Table of electron affinity, ionisation energy, band gap and surface energy for films with (11-20) faces

Each row is one of 9 films with (11-20) faces. The columns give the electron affinity, ionisation energy, band gap and surface energy. These were calculated in VASP with r2SCAN.

| crystal | crystal structure | film | electron affinity (eV) | ionisation energy (eV) | band gap (eV) | surface energy (J/m²) |
|---|---|---|---|---|---|---|
| MgS(11-20) | wurtzite | 10.1 Å | 2.61 | 6.7 | 4.074 | 0.65 |
| KCrS2(11-20) | R-3m | 7.2 Å | 3.21 | 3.8 | 0.551 | 0.64 |
| CdPbTeSe(11-20) | R3m | 4.3 Å | 3.32 | 5.3 | 2.006 | 0.17 |
| NaInSe2(11-20) | R-3m | 6.0 Å | 3.51 | 4.9 | 1.398 | 0.50 |
| LiTaO3(11-20) | R3c | 7.8 Å | 3.75 | 7.3 | 3.578 | 1.56 |
| RbSbF6(11-20) | R-3 | 11.6 Å | 4.03 | 10.2 | 6.149 | 0.13 |
| In5P3N2(11-20) | R3m | 5.8 Å | 4.48 | 5.2 | 0.690 | 0.70 |
| MgGeSb2(11-20) | P3m1 | 8.9 Å | 4.75 | 4.9 | 0.171 | 0.31 |
| Ga2BAs3(11-20) | P3m1 | 5.8 Å | 4.95 | 5.2 | 0.284 | 0.66 |

The band gap and the ionisation energy tend to rise together. A larger band gap mostly goes with a higher ionisation energy. Compare NaInSe2(11-20) and Ga2BAs3(11-20). NaInSe2(11-20) has a larger band gap, 1.398 eV against 0.284 eV. Yet its ionisation energy is lower, 4.9 eV against 5.2 eV. The ionisation energy ranges from 3.8 eV for KCrS2(11-20) to 10.2 eV for RbSbF6(11-20).